Calculated elastic constant C12 and Young's modulus of crystals that contain zinc

The following table summarizes the elastic constant C12 and Young's modulus calculated for 10 crystals that contain zinc, where every calculation used Stillinger-Weber in LAMMPS 22 Jul 2025.

```
crystal,structure,C12 (GPa),Young's modulus (GPa)
Zn7CdTe2S6,P3m1,87,99
Zn6Te4SeS,P3,60,80
Zn2TeSe,I-42d,57,84
Zn3Hg3Se2S4,P3m1,56,74
CdZnS2,P3m1,52,99
Zn6TeSe5,R3,50,83
ZnHg6S7,I-4m2,47,60
Zn3CdTe3Se,P3m1,39,58
Zn4Cd4Te7Se,P3m1,37,58
ZnCdSe2,P-4m2,32,76
```

- Of all entries, Zn7CdTe2S6 shows the highest elastic constant C12, 87 GPa, and ZnCdSe2 the lowest, 32 GPa.
- Across the table, the elastic constant C12 generally follows the Young's modulus: where the Young's modulus is higher, the elastic constant C12 is usually higher too.
- This trend does not hold for every pair, however. Of CdZnS2 and Zn6Te4SeS, CdZnS2 has the higher Young's modulus (99 GPa against 80 GPa), yet its elastic constant C12 (52 GPa) is lower than that of Zn6Te4SeS (60 GPa).
- The 5 crystals that contain sulfur have a mean elastic constant C12 of 60 GPa, while the remaining ones average 43 GPa.